The table below lists band gaps for 12 crystals that contain zinc, calculated with LDA in SIESTA 5.4.2. All structures had first been relaxed using HSE06. Unlike the other columns, the mean atomic mass is taken from the formula rather than calculated.

```json
[
  {"crystal": "Sc2ZnO4 (R3m)", "band gap (eV)": 2.692, "mean atomic mass (u)": 31.33},
  {"crystal": "ZnGeO3 (R-3)", "band gap (eV)": 2.546, "mean atomic mass (u)": 37.20},
  {"crystal": "SrZnO2 (Pnma)", "band gap (eV)": 2.244, "mean atomic mass (u)": 46.25},
  {"crystal": "ZnS (P3m1)", "band gap (eV)": 2.098, "mean atomic mass (u)": 48.72},
  {"crystal": "Zn3TeS2 (Cmc2_1)", "band gap (eV)": 1.742, "mean atomic mass (u)": 64.64},
  {"crystal": "Zn6TeS5 (P31m)", "band gap (eV)": 1.704, "mean atomic mass (u)": 56.68},
  {"crystal": "MgZnSe2 (R3m)", "band gap (eV)": 1.577, "mean atomic mass (u)": 61.91},
  {"crystal": "Zn6Te5S (P31m)", "band gap (eV)": 1.004, "mean atomic mass (u)": 88.53},
  {"crystal": "ZnSe (P6_222)", "band gap (eV)": 0.608, "mean atomic mass (u)": 72.18},
  {"crystal": "Zn2CdSe3 (I2_12_12_1)", "band gap (eV)": 0.234, "mean atomic mass (u)": 80.01},
  {"crystal": "ZnPb4Te5 (C2/m)", "band gap (eV)": 0.000, "mean atomic mass (u)": 153.22},
  {"crystal": "ZnCd5Se6 (C2)", "band gap (eV)": 0.000, "mean atomic mass (u)": 91.77}
]
```

The 3 crystals that contain oxygen have a mean band gap of 2.494 eV, the others one of 0.996 eV. Crystals with a higher mean atomic mass tend to have a smaller band gap, though not in every case. Compare Zn3TeS2 and Zn6TeS5: mean atomic mass 64.64 u and 56.68 u, band gap 1.742 eV and 1.704 eV. Here the crystal with the higher mean atomic mass has the larger band gap, against the trend.